Table of formation energy and band gap: crystals that contain nitrogen

I used CP2K 2026.2 with PBE+D3(BJ) to calculate the formation energy and band gap of the 15 crystals that contain nitrogen in this table. Unlike the other columns, the mean atomic mass follows directly from the formula.

```
crystal            formation energy (eV/atom)  band gap (eV)  mean atomic mass (u)
InB3P2N2 (P2_1/m)                       0.046           0.00                  29.7
AlIn2SbN2 (P3m1)                       -0.296           0.00                  67.7
AlGa3P2N2 (P3m1)                       -0.378           0.00                  40.8
CdAgN (P6_3/mmc)                        0.834           0.00                  78.1
GaB3P2N2 (Cm)                          -0.248           0.00                  24.0
GaIn2AsN2 (P3m1)                        0.028           0.00                  67.0
Ga2SbAsN2 (I-4m2)                       0.259           0.00                  60.7
AlGaAsN (Pmm2)                         -0.379           0.00                  46.4
Ga2PN (R3m)                            -0.237           0.00                  46.1
Zn4SiGeSn2N8 (P1)                      -0.285           1.31                  44.5
Zn2SiSnN4 (Pc)                         -0.444           1.63                  41.7
Ge3N4 (I-43d)                          -0.072           1.68                  39.1
LiGeNO (Pca2_1)                        -1.236           3.38                  27.4
LiH4C3N3O4 (P-1)                       -0.894           4.65                  10.2
LiSiNO (Pca2_1)                        -1.971           5.66                  16.3
```

Sorting by formation energy roughly reverses the order by band gap, since higher formation energies tend to come with smaller band gaps. I note Ge3N4 against AlGaAsN as an exception: the formation energy is -0.072 eV/atom vs. -0.379 eV/atom, so the formation energy of Ge3N4 is higher, while its band gap, 1.68 eV, is larger than the 0.00 eV I get for AlGaAsN. I split the table: the 3 crystals that contain oxygen average -1.367 eV/atom in formation energy, the remaining ones -0.098 eV/atom. I get the highest formation energy for CdAgN, at 0.834 eV/atom, and the lowest formation energy for LiSiNO, at -1.971 eV/atom.